**Effective electron mass and band gap of crystals of space group P1**

The table that follows gathers 13 crystals of space group P1 together with their effective electron mass and band gap. The values are not measured but calculated, with r2SCAN as implemented in the unnamed code. The geometries come from an earlier relaxation with PBEsol. I have included the mean atomic mass for reference. It is taken from the formula, not computed.

```
crystal        electron mass (mₑ)  mean atomic mass (u)  band gap (eV)
Ge2SnTe2Se                   0.21                  99.7            0.4
Si8GeSn3                     0.27                  54.5            0.5
Ga3In2AsN4                   0.07                  57.0            0.6
Zn10Te3SeS6                  0.16                  65.4            2.1
ScAlGa4In2O12                0.29                  38.6            2.9
ZrHf2Si3N8                   1.04                  46.0            3.1
TaNb3O10                     1.41                  44.3            3.1
Mg4Si2GeSnN8                 0.31                  28.5            3.2
Zn4AsPH2O10                  0.40                  29.4            3.4
MgZn3Si4N8                   0.34                  27.8            4.0
Mg3ZnSi4N8                   0.36                  22.7            4.3
LaYSiGeO7                    0.51                  40.0            5.0
LuScSiGeO7                   0.51                  39.3            5.2
```

- A larger effective electron mass goes, in most cases, with a larger band gap.
- I note an exception in TaNb3O10 and Mg3ZnSi4N8. Although TaNb3O10 has a larger effective electron mass (1.41 mₑ) than Mg3ZnSi4N8 (0.36 mₑ), its band gap of 3.1 eV is smaller than the 4.3 eV found for Mg3ZnSi4N8.
- Likewise, ZrHf2Si3N8 has a larger effective electron mass than MgZn3Si4N8, at 1.04 mₑ against 0.34 mₑ, while its band gap of 3.1 eV is nonetheless smaller than the value of 4.0 eV for MgZn3Si4N8.
- No crystal in the table exceeds TaNb3O10 in effective electron mass (1.41 mₑ), and none falls below Ga3In2AsN4 (0.07 mₑ).

Some of these crystals exist only on paper, and calculations of this kind cannot settle whether all of them can be made.